**Calculated distance to the site's neighbours and change in volume per atom for cadmium-doped crystals**

This table holds calculated distance to the site's neighbours and change in volume per atom for 11 cadmium-doped crystals. The method was PBEsol, and the program VASP 6.6.1.

| crystal | crystal structure | defect | mean distance to neighbours (Å) | change in volume (%) |
|---|---|---|---|---|
| InAlSb2 | R3m | Cd-doped, cell of 28 atoms | 2.786 | 0.644 |
| Hg2SeS | P3m1 | Cd-doped, cell of 36 atoms | 2.554 | −0.166 |
| Al4Sb3As | Amm2 | Cd-doped, cell of 32 atoms | 2.734 | 0.618 |
| ZnCu2GeTe4 | I-42m | Cd-doped, cell of 32 atoms | 2.772 | 2.691 |
| AlGa2Sb2As | P3m1 | Cd-doped, cell of 24 atoms | 2.697 | 0.794 |
| Al2Ru | Fddd | Cd-doped, cell of 24 atoms | 2.710 | 1.746 |
| AlAgS2 | P3m1 | Cd-doped, cell of 36 atoms | 2.575 | 1.049 |
| Sc2TaNbO8 | P2 | Cd-doped, cell of 24 atoms | 2.234 | 2.453 |
| Al2SbP | Pmm2 | Cd-doped, cell of 24 atoms | 2.590 | 0.996 |
| GaInN2 | R3m | Cd-doped, cell of 28 atoms | 2.187 | 0.109 |
| In5BiSb4 | R3m | Cd-doped, cell of 30 atoms | 2.791 | −0.600 |

- Of all entries, Cd-doped ZnCu2GeTe4 has the largest change in volume per atom (2.691 %) and Cd-doped In5BiSb4 the smallest (−0.600 %).
- The distance to the site's neighbours does not follow the change in volume per atom in any evident way here.
- The 3 crystals that contain indium have a mean change in volume per atom of 0.051 %. The others have a mean of 1.273 %.